Calculations with GPAW 26.7.0 at the PBEsol+D3(BJ) level have now been completed for 9 point defects in crystals that contain germanium, and the table gives their maximum atomic spin moment and maximum gap near the Fermi level. The crystal structures used here had been relaxed beforehand with PBEsol.

| crystal | crystal structure | defect | max. spin moment of an atom (μB) | max. gap near the Fermi level (eV) |
|---|---|---|---|---|
| GeSnO4 | Cmmm | N-doped, cell of 24 atoms | 0.29 | 0.523 |
| Si3GeO8 | P2/m | 6.25% P | 0.28 | 1.377 |
| SiGeN2O | P2_1 | 25% F | 0.22 | 1.605 |
| GeO2 | P3_121 | Ge vacancy, cell of 26 atoms | 0.62 | 1.676 |
| Si2GeN4 | Pm | Sb-doped, cell of 28 atoms | 0.16 | 1.772 |
| CaLi2GeSO3 | Cm | Sb-doped, cell of 32 atoms | 0.17 | 1.808 |
| GeC3O8 | C2 | Sb-doped, cell of 24 atoms | 0.17 | 2.428 |
| SiGe3O8 | C2 | B-doped, cell of 48 atoms | 0.18 | 3.355 |
| Si2GeO6 | C2 | Ga-doped, cell of 36 atoms | 0.09 | 4.502 |

In general, the maximum atomic spin moment is smaller where the maximum gap near the Fermi level is larger, with some exceptions. The trend does not hold for B-doped SiGe3O8 and Sb-doped Si2GeN4. Although B-doped SiGe3O8 has the larger maximum gap near the Fermi level (3.355 eV against 1.772 eV), its maximum atomic spin moment is larger: 0.18 μB against 0.16 μB. Among these crystals, Ga-doped Si2GeO6 has the largest maximum gap near the Fermi level (4.502 eV) and N-doped GeSnO4 the smallest (0.523 eV).